# Table of calculated volume per atom and density for crystals of space group P-43m

The table below lists the volume per atom and density of 10 crystals of space group P-43m, calculated with PBE in VASP. The mean atomic mass requires no calculation of the crystal, as it is fixed by the chemical formula.

```
crystal,volume per atom (Å³),mean atomic mass (u),density (g/cm³)
BiTe4,36.6,144,6.53
SiSn7,34.4,107,5.18
BiSe4,28.4,105,6.14
Ga4Sb3As,28.4,90,5.25
AsSe4,24.2,78,5.37
BiS4,23.5,67,4.76
Ga4As3P,23.0,67,4.82
Zn4SeO3,14.6,49,5.51
Al4Ga3,22.5,45,3.34
Al3S4I,21.7,42,3.21
```

The volume per atom ranges from 14.6 Å³ for Zn4SeO3 to 36.6 Å³ for BiTe4. There is a general tendency for the mean atomic mass to be higher in crystals with a larger volume per atom. The tendency does not hold for Al4Ga3 and Zn4SeO3: with 22.5 Å³ the volume per atom of Al4Ga3 is larger than the 14.6 Å³ of Zn4SeO3, while the mean atomic mass of Al4Ga3, 45 u, is lower than that of Zn4SeO3, 49 u. The volume per atom increases monotonically in the series BiS4 23.5 Å³, BiSe4 28.4 Å³, BiTe4 36.6 Å³, where only one element varies, down a group of the periodic table.